This table gives 13 crystals of three elements and their transverse speed of sound, effective hole mass and bulk modulus. All values come from r2SCAN calculations run in VASP 6.6.1.

| crystal | structure | transverse speed of sound (km/s) | hole mass (mₑ) | bulk modulus (GPa) |
|---|---|---|---|---|
| Rb2PtCl6 | Fm-3m | 1.53 | 2.76 | 15.9 |
| CsGaCl3 | Fm-3m | 1.80 | 0.74 | 23.0 |
| GaIn3H12 | R-3m | 2.92 | 0.39 | 29.9 |
| In2CdS4 | I-4 | 1.95 | 0.50 | 32.2 |
| CaMgSe2 | P4/mmm | 3.17 | 0.38 | 57.7 |
| AlIn4P5 | I-4m2 | 2.94 | 0.22 | 72.3 |
| GaAl3As4 | P-43m | 3.34 | 0.23 | 75.6 |
| Sc2C3N6 | C2/m | 4.49 | 1.22 | 125.9 |
| ScInN2 | Pmm2 | 3.11 | 0.60 | 143.7 |
| HfNiSi | half-Heusler | 3.25 | 0.62 | 167.6 |
| Y2AlN3 | Immm | 4.29 | 0.44 | 180.5 |
| YSc4N5 | I4/m | 5.76 | 0.36 | 199.4 |
| YAlO3 | cubic perovskite | 5.32 | 0.75 | 224.9 |

These crystals show no clear trend in the effective hole mass with the transverse speed of sound. Rb2PtCl6 has the largest effective hole mass in the table (2.76 mₑ). The smallest belongs to AlIn4P5 (0.22 mₑ).